The table below lists the formation energy and volume per atom of 10 crystals of space group Pa-3, which I calculated with PBE in GPAW 26.7.0. The column with the mean atomic mass is determined by the formula of each crystal rather than by the calculations.

| crystal | formation energy (eV/atom) | mean atomic mass (u) | volume per atom (Å³) |
|---|---|---|---|
| LiSb2 | 0.0898 | 83.5 | 24.3 |
| FeTe2 | -0.1486 | 103.7 | 20.5 |
| CuSe2 | -0.0851 | 73.8 | 19.6 |
| OsSe2 | -0.1759 | 116.1 | 18.0 |
| SnTe2O6 | -1.2366 | 52.2 | 17.8 |
| CoSe2 | -0.2746 | 72.3 | 16.5 |
| SnSe2O6 | -1.0325 | 41.4 | 16.3 |
| OsS2 | -0.3825 | 84.8 | 15.1 |
| SnS2O6 | -1.2100 | 31.0 | 14.8 |
| GeO2 | -1.3793 | 34.9 | 9.0 |

As a rule, though with some exceptions, I find a higher formation energy for crystals whose volume per atom is larger. For SnTe2O6 and OsS2, the trend is reversed: SnTe2O6 has the larger volume per atom of the two (17.8 Å³ and 15.1 Å³), but the formation energy of SnTe2O6 (-1.2366 eV/atom) is lower than that of OsS2 (-0.3825 eV/atom).

A similar volume per atom does not imply a similar formation energy, as OsSe2 and SnTe2O6 show: their volumes per atom are 18.0 Å³ and 17.8 Å³, their formation energies -0.1759 eV/atom and -1.2366 eV/atom. The volume per atom rises steadily as one element is replaced by the next heavier member of its group (SnS2O6 14.8 Å³, SnSe2O6 16.3 Å³, SnTe2O6 17.8 Å³). Of the crystals in the table, 4 contain oxygen. Their mean volume per atom is 14.5 Å³, while that of the others is 19.0 Å³.